# Sheets that contain sulfur: band gap, ionisation energy, electron affinity and mean nearest-neighbour distance

We calculated the band gap, ionisation energy, electron affinity and mean nearest-neighbour distance of 9 sheets that contain sulfur with r2SCAN+rVV10. The calculations used VASP. The table gives the results.

```
crystal            form  band gap (eV)  ionisation energy (eV)  electron affinity (eV)  mean nearest-neighbour distance (Å)
GeSnSeS    single layer           1.17                   4.939                     3.8                               2.5121
PdS2           2 layers           0.84                   5.341                     4.5                               2.1640
WS2            2 layers           1.59                   5.547                     4.0                               2.4048
MnPS3          2 layers           0.81                   5.700                     4.9                               2.1425
Bi2Se2S    single layer           1.23                   6.246                     5.0                               2.8697
CrCoS2Br2      2 layers           0.52                   6.253                     5.7                               2.3387
Hf2TiS6        2 layers           0.99                   6.520                     5.5                               2.4645
Bi2S3      single layer           1.41                   6.657                     5.2                               2.7746
HfS2       single layer           1.64                   6.710                     5.1                               2.5380
```

The largest band gap in the table belongs to HfS2 (1.64 eV). The smallest band gap belongs to CrCoS2Br2 (0.52 eV). Crystals with a larger band gap tend to have a larger mean nearest-neighbour distance. WS2 and GeSnSeS go against this trend. The band gap of WS2 is larger (1.59 eV against 1.17 eV). Yet its mean nearest-neighbour distance is smaller: 2.4048 Å against 2.5121 Å.